Density of states near the Fermi level and mean nearest-neighbour distance of crystals that contain lead

Table of density of states near the Fermi level and mean nearest-neighbour distance, calculated with PBEsol in SIESTA 5.4.2, covering 13 crystals that contain lead. The mean atomic mass is not a calculated result but follows from the formula.

| crystal | DOS within 0.2 eV of the Fermi level (states/eV per atom) | mean atomic mass (u) | mean nearest-neighbour distance (Å) |
|---|---|---|---|
| CuSn2Pb2 (Ccc2) | 0.512 | 143 | 2.818 |
| LiAlPbBi2 (Pmmm) | 0.518 | 132 | 2.915 |
| GeSn2Pb (Pmm2) | 0.138 | 129 | 2.759 |
| BaPbP (P-6m2) | 0.379 | 125 | 3.091 |
| Ge4Sn2Pb3C (Imm2) | 0.180 | 116 | 2.598 |
| LiAlAuPb (F-43m) | 0.418 | 110 | 2.968 |
| GeSnPbC (P3m1) | 0.491 | 103 | 2.380 |
| Ca2Si3Pb3 (P-4m2) | 0.366 | 98 | 3.149 |
| Ba2PbBiS6 (C2/m) | 0.560 | 88 | 2.766 |
| ScPb2BiS6 (Fm-3m) | 0.705 | 86 | 2.677 |
| Ga2PbH2 (P-3m1) | 0.136 | 70 | 1.886 |
| CaNb2PbO6 (P4/mmm) | 0.320 | 53 | 2.159 |
| Na2PbClF6 (Fm-3m) | 0.769 | 40 | 2.403 |

No clear trend links the mean nearest-neighbour distance to the density of states near the Fermi level here.